Calculated density of states near the Fermi level and defect formation energy for a set of point defects in crystals that contain titanium

Calculations with GPAW at the PBE+D3(BJ) level supply the density of states near the Fermi level and defect formation energy of the 11 point defects in crystals that contain titanium assembled in the table.

```
crystal     crystal structure                                                      defect  DOS within 0.4 eV of the Fermi level (states/eV per atom)  defect formation energy (eV)
TiCl3                P6_3/mcm                           Ti interstitial, cell of 25 atoms                                                      0.610                          0.33
TiMo3Te4S4               P3m1         Mo vacancy (next to 3 S and 3 Te), cell of 35 atoms                                                      0.555                          3.97
TiPtSe4                 P-3m1                 Se vacancy (next to 3 Ti), cell of 23 atoms                                                      0.450                          2.94
LiTi3S6                 P-3m1            Li-on-S antisite (site 3 of 3), cell of 40 atoms                                                      0.443                          3.88
HfTiSe4                 P-3m1                           Hf interstitial, cell of 25 atoms                                                      0.417                         -1.80
HfTi4Se10               P-3m1                  Ti vacancy (site 2 of 2), cell of 44 atoms                                                      0.405                          5.88
TiS2                CdI2 type                           Ti interstitial, cell of 28 atoms                                                      0.399                         -2.96
TiSn2Se6                  R-3                                Se vacancy, cell of 35 atoms                                                      0.376                          0.72
TiPtTe2Se2                 Pm        Se vacancy (next to 1 Pt and 2 Ti), cell of 23 atoms                                                      0.372                          2.47
TiPt2Se4S2               P3m1  Se-on-Pt antisite (next to 3 S and 3 Se), cell of 36 atoms                                                      0.329                          1.70
TiMoSe2S2                P3m1           Se-on-S antisite (next to 3 Ti), cell of 24 atoms                                                      0.267                          0.57
```

Knowing the defect formation energy of a crystal in this set says little about its density of states near the Fermi level, since the two vary without any evident pattern. The density of states near the Fermi level spans the range from 0.267 states/eV per atom for the Se-on-S antisite in TiMoSe2S2 to 0.610 states/eV per atom for the Ti interstitial in TiCl3. For the 7 crystals that contain selenium, the mean density of states near the Fermi level comes to 0.374 states/eV per atom, and for the remaining crystals to 0.502 states/eV per atom. The energies of the defects, all of which are neutral, are given for the exchange of atoms with the pure elements.